This table reports the density of states near the Fermi level, mean nearest-neighbour distance and formation energy of 16 crystals of space group P4mm, calculated with PBE using SIESTA. No calculation is involved in the mean atomic mass, which follows from the composition given by the formula.

```
crystal,DOS within 0.2 eV of the Fermi level (states/eV per atom),mean nearest-neighbour distance (Å),formation energy (eV/atom),mean atomic mass (u)
MoBiN3,0.15,2.005,0.0238,69.39
NiPtSi2,0.27,2.383,-0.4796,77.49
YTaCu2Si4,0.29,2.545,-0.3638,63.66
Sn3Sb5,0.29,2.942,0.0167,120.62
NiPdSi2,0.31,2.389,-0.4217,55.32
Zn4SnTe4Se,0.31,2.850,0.0369,96.96
NiPdSiGe,0.31,2.484,-0.2912,66.46
CuPO2,0.35,1.993,-0.3964,31.63
LuYAu2Bi4,0.43,3.141,-0.4545,186.72
YPd3Ge,0.56,2.550,-0.7289,96.16
TiTaAlRh,0.69,2.757,-0.4470,89.68
SrCaRe2Bi4,0.77,3.037,0.1272,167.00
TiAlPtW,0.80,2.713,-0.4467,113.44
Fe3NiPt,0.83,2.554,-0.0973,84.26
NiCu2Ir,1.10,2.544,0.0736,94.50
TiTaNb2,1.65,2.847,0.0333,103.66
```

Crystals with a larger mean nearest-neighbour distance tend to have a higher mean atomic mass as well. An exception is YTaCu2Si4: its mean nearest-neighbour distance (2.545 Å) is larger than that of NiPtSi2 (2.383 Å), yet its mean atomic mass, 63.66 u, is lower than that of NiPtSi2 (77.49 u).